# Surface energy and mean nearest-neighbour distance of films with (001) faces

The values in the table are computed ones: the surface energy and mean nearest-neighbour distance of 10 films with (001) faces, from PET-OMAD-S runs in UPET 0.3.1.

```
crystal      crystal structure    film  surface energy (J/m²)  mean nearest-neighbour distance (Å)
AgAu6(001)                C2/m  19.1 Å                    1.2                                 2.81
PtSi(001)                 Pnma   8.9 Å                    1.7                                 2.41
Hf2Au(001)              I4/mmm   5.8 Å                    2.6                                 2.90
TiN(001)             rock salt  19.1 Å                    1.4                                 2.07
CoWP(001)                 Pnma  13.5 Å                    2.6                                 2.24
WO2(001)                rutile   6.7 Å                    1.8                                 1.93
Ni3Se4(001)               C2/m  10.5 Å                    1.1                                 2.29
Mo(001)                    bcc   4.7 Å                    3.6                                 2.61
Ru(001)                    fcc   9.4 Å                    3.3                                 2.59
AlAu2(001)              I4/mmm   4.4 Å                    1.3                                 2.73
```

Mo(001) has the highest surface energy in the table, at 3.6 J/m², and Ni3Se4(001) has the lowest surface energy, at 1.1 J/m². We looked for a trend between the surface energy and the mean nearest-neighbour distance here and found none worth stating.